For 10 crystals that contain niobium, the table lists the shear modulus and density as computed with PET-OMat-S. I ran all calculations in UPET 0.3.1.

| crystal | structure | shear modulus (GPa) | density (g/cm³) |
|---|---|---|---|
| TiTa3NbC5 | Imm2 | 175.30 | 11.14 |
| Nb3Co2Mo | Fmm2 | 64.87 | 8.93 |
| Nb6CoRh | Pm-3 | 90.14 | 8.82 |
| NbWSi2 | R-3m | 63.50 | 8.39 |
| Cs3NbAl2Si3 | P-62m | 14.32 | 3.39 |
| TaNb5N6 | P-62m | 176.95 | 9.26 |
| ZrHf3Nb2N6 | P3m1 | 124.78 | 10.75 |
| TaNb3As2P2 | Pmm2 | 96.62 | 8.22 |
| Ta3NbN4 | C2/m | 178.23 | 13.30 |
| ZrNbW2N4 | Pmm2 | 168.70 | 11.70 |

I find the highest shear modulus for Ta3NbN4 and the lowest for Cs3NbAl2Si3, at 178.23 GPa and 14.32 GPa respectively. As a rule, though not without exceptions, the crystals with a higher density are also those whose shear modulus is higher. An exception: Nb3Co2Mo has a higher density than TaNb3As2P2 (8.93 g/cm³ against 8.22 g/cm³), yet its shear modulus of 64.87 GPa is lower than the 96.62 GPa of TaNb3As2P2. ZrNbW2N4 and TaNb5N6 form a further counterexample. Here ZrNbW2N4 has the higher density, 11.70 g/cm³ compared with 9.26 g/cm³ for TaNb5N6, whereas its shear modulus, 168.70 GPa, is lower than the 176.95 GPa found for TaNb5N6. The 4 crystals that contain nitrogen have a mean shear modulus of 162.16 GPa, against 84.12 GPa for the rest.